A survey of formation energy and maximum zone-centre phonon frequency without LO shift in crystals that contain carbon

Below, 13 crystals that contain carbon are compared by their formation energy and maximum zone-centre phonon frequency without LO shift, each calculated with PET-OMAD-S as implemented in UPET 0.3.1.

| crystal | formation energy (eV/atom) | max. phonon at Γ, no LO shift (cm⁻¹) |
|---|---|---|
| AuCSN (R3m) | 0.46 | 2165 |
| ZrSi5C6 (P3m1) | -0.13 | 882 |
| HfSi3C4 (Amm2) | -0.04 | 842 |
| TaVC2 (P-6m2) | -0.49 | 730 |
| Si3Ge3SnC (P3m1) | 0.20 | 701 |
| HfTiWC3 (P3m1) | -0.67 | 696 |
| Ta3Nb3C4 (P3m1) | -0.43 | 672 |
| Ta4NbC5 (C2/m) | -0.68 | 671 |
| HfTa6C7 (Immm) | -0.75 | 670 |
| NbMo2CN2 (P-6m2) | -0.74 | 662 |
| Nb2VCN2 (I4mm) | -0.97 | 658 |
| Zr2Ti2CN3 (R3m) | -1.69 | 639 |
| ZrTiC2 (P-6m2) | -0.77 | 628 |

The formation energy and the maximum zone-centre phonon frequency without LO shift tend to rise together, with a higher formation energy generally accompanied by a higher maximum zone-centre phonon frequency without LO shift. Si3Ge3SnC does not fit this tendency: its formation energy is higher than that of ZrSi5C6 (0.20 eV/atom against -0.13 eV/atom), yet its maximum zone-centre phonon frequency without LO shift is lower (701 cm⁻¹ against 882 cm⁻¹). Among these crystals, AuCSN has the highest maximum zone-centre phonon frequency without LO shift at 2165 cm⁻¹, while ZrTiC2 has the lowest at 628 cm⁻¹.